The following table gives the ionisation energy and band gap for 11 single layers that contain sulfur. Every entry is the result of an HSE06@PBE calculation performed with GPAW 26.7.0. Before these calculations, I relaxed the structures with a different method, PBE+D3(BJ).

| crystal | ionisation energy (eV) | band gap (eV) |
|---|---|---|
| SI2O6 | 8.273 | 3.3 |
| Bi4Te4SeS | 5.684 | 1.4 |
| Ga3InSe2S2 | 6.444 | 2.8 |
| ZrSn3S8 | 7.216 | 1.8 |
| GaIn2Se2S | 6.487 | 2.3 |
| HfS2 | 6.898 | 2.1 |
| ZrSeS | 6.244 | 1.5 |
| GeSnS4 | 7.064 | 1.7 |
| ZnPS3 | 6.720 | 3.4 |
| Zr3HfS8 | 6.945 | 2.1 |
| SnP2S6 | 6.852 | 2.2 |

I can see no clear relation between band gap and ionisation energy in this table. Of the crystals in the table, SI2O6 has the highest ionisation energy, 8.273 eV, and Bi4Te4SeS the lowest, 5.684 eV. If I take only the 4 crystals that contain selenium, the mean ionisation energy comes to 6.215 eV. The remaining crystals give a mean of 7.138 eV.